# Calculated work function, surface energy and mean nearest-neighbour distance for films with (001) faces

The table below lists the work function, surface energy and mean nearest-neighbour distance of 19 films with (001) faces, all calculated with PBE in VASP.

\begin{tabular}{lrrrrr}
\hline
crystal & crystal structure & film & work function (eV) & surface energy (J/m²) & mean nearest-neighbour distance (Å) \\
\hline
Sr(001) & fcc & 18.0 Å & 2.46 & 0.34 & 4.239 \\
Cs2Mo(001) & Pnma & 6.3 Å & 1.75 & 0.11 & 4.017 \\
SnSb(001) & rock salt & 12.4 Å & 4.54 & 0.22 & 2.980 \\
Mg2Ag5(001) & C2/m & 13.2 Å & 4.06 & 0.99 & 2.867 \\
AuSn4(001) & Ccce & 10.0 Å & 4.28 & 0.41 & 2.824 \\
Ag2Pd(001) & Immm & 8.6 Å & 4.28 & 0.96 & 2.817 \\
TiAl2(001) & I4\_1/amd & 12.0 Å & 4.25 & 1.59 & 2.733 \\
PtBi2(001) & Pa-3 & 6.8 Å & 4.17 & 0.51 & 2.729 \\
ZrAs2(001) & Pnma & 13.7 Å & 4.23 & 1.20 & 2.680 \\
Ni3Bi4(001) & C2/m & 16.6 Å & 4.11 & 0.41 & 2.678 \\
Al2Cu(001) & C2/m & 4.5 Å & 4.30 & 0.78 & 2.645 \\
Hg2As3I(001) & C2/c & 16.6 Å & 4.38 & 0.42 & 2.615 \\
PdSi(001) & P4/nmm & 15.1 Å & 4.17 & 0.91 & 2.463 \\
VAs(001) & Pnma & 6.3 Å & 4.70 & 1.54 & 2.456 \\
Fe2Co(001) & Fmmm & 6.0 Å & 4.73 & 2.49 & 2.426 \\
TiNiSi(001) & Pnma & 10.5 Å & 3.90 & 2.60 & 2.398 \\
OsSi(001) & P2\_13 & 7.2 Å & 4.86 & 2.52 & 2.394 \\
ZrC(001) & rock salt & 11.8 Å & 4.08 & 1.59 & 2.307 \\
TiB(001) & Pnma & 4.6 Å & 3.84 & 3.00 & 1.970 \\
\hline
\end{tabular}

I could not find any clear connection between the work function and the mean nearest-neighbour distance in these crystals. Of the crystals in the table, OsSi(001) has the largest work function (4.86 eV) and Cs2Mo(001) the smallest work function (1.75 eV).